The values of Young's modulus and minimum optical phonon frequency below were calculated, not measured. They cover 19 crystals of space group C2/m and were obtained with PET-MAD-S 1.6 in UPET 0.3.1.

| crystal | Young's modulus (GPa) | min. optical phonon at Γ (cm⁻¹) |
|---|---|---|
| HfNbGa6 | 181.9 | 73.80 |
| Hf4CdPd | 120.9 | 16.96 |
| NaCu3S2 | 45.8 | 22.11 |
| ZrTi2SnS8 | 73.3 | 58.50 |
| TaReSi4 | 360.1 | 127.96 |
| WMoSi2Ge2 | 367.4 | 146.29 |
| CuAu2Pt3 | 136.0 | 56.08 |
| Hf3CN2 | 379.2 | 99.17 |
| Ta2Br | 160.8 | 36.61 |
| Ge6TeSe5 | 74.6 | -95.86 |
| TiWSi4 | 311.2 | 204.64 |
| Pb6Te2SeS3 | 61.0 | 24.18 |
| ZrMoN2 | 360.7 | 118.67 |
| YSc5N6 | 362.1 | 171.97 |
| Ti6Al5Ga | 178.5 | 138.23 |
| Hf4CuAg | 132.7 | 26.10 |
| BaW2S6 | 51.6 | 49.60 |
| HfTi2C3 | 419.3 | 126.26 |
| Cd2Sb2O7 | 77.8 | 86.42 |

The highest Young's modulus belongs to HfTi2C3. The lowest belongs to NaCu3S2. Sorting by the Young's modulus roughly sorts the crystals by the minimum optical phonon frequency as well, in the same direction.

Hf4CdPd and BaW2S6 go against the tendency. The Young's modulus is higher for Hf4CdPd, at 120.9 GPa against 51.6 GPa. Its minimum optical phonon frequency is still lower, at 16.96 cm⁻¹ against 49.60 cm⁻¹. A further exception is Hf3CN2 compared with TiWSi4. The Young's modulus of Hf3CN2 is higher: 379.2 GPa versus 311.2 GPa. Its minimum optical phonon frequency is still lower: 99.17 cm⁻¹ versus 204.64 cm⁻¹. The 3 crystals that contain nitrogen have a mean Young's modulus of 367.3 GPa. The others average 172.1 GPa. Negative frequencies in the phonon table stand for imaginary frequencies. An imaginary frequency means the structure is not stable in this form.